**Crystals of space group R3 that contain tin: calculated density, mean nearest-neighbour distance, band gap and formation energy**

The density, mean nearest-neighbour distance, band gap and formation energy of 10 crystals of space group R3 that contain tin are listed in the table below. All values were calculated at the r2SCAN level with VASP.

| crystal | density (g/cm³) | mean nearest-neighbour distance (Å) | band gap (eV) | formation energy (eV/atom) |
|---|---|---|---|---|
| Sc2SnPbO6 | 6.468 | 2.10 | 2.787 | -2.680 |
| MgCdGeSnO6 | 6.424 | 1.97 | 2.287 | -1.960 |
| InCuGeSnO6 | 6.708 | 1.97 | 0.000 | -1.549 |
| Zr3Sn3N8 | 5.663 | 2.05 | 1.484 | -0.711 |
| CuPdSn2 | 8.680 | 2.64 | 0.000 | -0.242 |
| Ru4SiSn3 | 10.058 | 2.52 | 0.000 | -0.118 |
| SnAsPS6 | 3.717 | 2.31 | 0.439 | -0.073 |
| CuAgAu4Sn6 | 10.363 | 2.75 | 0.000 | -0.070 |
| CuAuSn2 | 9.906 | 2.65 | 0.000 | -0.061 |
| Ge7Sn5 | 5.499 | 2.55 | 0.000 | 0.054 |

On the whole, crystals with a higher formation energy are found to have a larger mean nearest-neighbour distance. Contrary to this tendency, InCuGeSnO6 has a higher formation energy than Sc2SnPbO6 (-1.549 eV/atom against -2.680 eV/atom), while its mean nearest-neighbour distance is smaller (1.97 Å against 2.10 Å).